**Bulk modulus, mean nearest-neighbour distance and Young's modulus of crystals that contain cadmium**

The table below lists bulk modulus, mean nearest-neighbour distance and Young's modulus for 9 crystals that contain cadmium, calculated with PET-OMAD-S in UPET.

| crystal | structure | bulk modulus (GPa) | mean nearest-neighbour distance (Å) | Young's modulus (GPa) |
|---|---|---|---|---|
| Mg4Cd2Te3Se2S | Cm | 41.50 | 2.61 | 35 |
| CdPbAs2 | Aem2 | 44.96 | 2.64 | 45 |
| Li4CdPdPb2 | R3m | 46.22 | 2.77 | 42 |
| Cd8TeSe4S3 | R3m | 52.65 | 2.58 | 39 |
| CdCu2SnSe4 | Ama2 | 55.54 | 2.43 | 41 |
| Cd3Sn3B2C2 | P-6m2 | 86.80 | 2.30 | 85 |
| Ti2CdPb | I4/mmm | 95.55 | 2.90 | 102 |
| Sc4Zn4Cd2PdPt | Cm | 102.70 | 2.70 | 117 |
| Ti2CdSi | Imma | 119.26 | 2.68 | 139 |

In most pairs of crystals, the one with the higher Young's modulus also has the higher bulk modulus. An exception: CdPbAs2 has a Young's modulus of 45 GPa against 39 GPa for Cd8TeSe4S3, so the higher value, but a bulk modulus of 44.96 GPa against 52.65 GPa, which is lower. Averaged over the 3 crystals that contain selenium, Young's modulus is 38 GPa. Over the other crystals it is 88 GPa. Ti2CdSi has the highest Young's modulus, 139 GPa, and Mg4Cd2Te3Se2S the lowest, 35 GPa.